Using VASP with PBE, the volume per atom and Fermi velocity were calculated for 10 crystals that contain silicon. The table below shows what came out. The mean atomic mass in the table comes from the formula of each crystal, not from the calculations.

```
crystal           mean atomic mass (u)  volume per atom (Å³)  mean Fermi velocity (×10⁵ m/s)
VCo2Si (Heusler)                  49.2                11.396                             2.0
PdRuSi2 (P4/mmm)                  65.9                13.505                             5.1
Ta2SiN (P4/mmm)                  101.0                14.005                             6.4
Nb2SiC (P-6m2)                    56.5                14.094                             2.9
ZrTaSiC (P4/mmm)                  78.1                15.133                             5.6
Zr2SiC (R-3m)                     55.6                16.217                             5.5
ZrVSi2 (R-3m)                     49.6                16.777                             2.9
ZrWSi (P3m1)                     101.0                18.293                             3.8
SiGe2 (fluorite)                  57.8                20.032                            11.1
CaLi2Si (P4/mmm)                  20.5                20.870                             3.7
```

Of all the crystals in the table, CaLi2Si has the largest volume per atom, at 20.870 Å³, and VCo2Si has the smallest volume per atom, at 11.396 Å³. Sorting the crystals by volume per atom does not bring any order into the Fermi velocity. In this table, the two properties are not clearly related.